The table lists density of states near the Fermi level and net spin moment per atom for 7 crystals of space group P3m1, calculated with r2SCAN+rVV10 in VASP. All structures were relaxed with PBE+D3(BJ) before these calculations.

| crystal | DOS within 0.2 eV of the Fermi level (states/eV per atom) | net moment per atom (μB) |
|---|---|---|
| ReMo2S6 | 0.3 | 0.107 |
| VWTe2S2 | 0.2 | 0.149 |
| ReWSe3S | 0.4 | 0.154 |
| HfVSe3S | 0.3 | 0.177 |
| VSnSe4 | 0.4 | 0.180 |
| VSnTe4 | 0.6 | 0.268 |
| V2TeSeS2 | 0.5 | 0.395 |

- The highest density of states near the Fermi level belongs to VSnTe4 (0.6 states/eV per atom), the lowest to VWTe2S2 (0.2 states/eV per atom).
- Sorting by net spin moment per atom roughly sorts by density of states near the Fermi level too: the larger the net spin moment per atom, the higher the density of states near the Fermi level, on the whole.
- Not every pair follows the rule. The net spin moment per atom of VWTe2S2 is larger than that of ReMo2S6, 0.149 μB against 0.107 μB, yet its density of states near the Fermi level, 0.2 states/eV per atom, is lower than that of ReMo2S6, 0.3 states/eV per atom.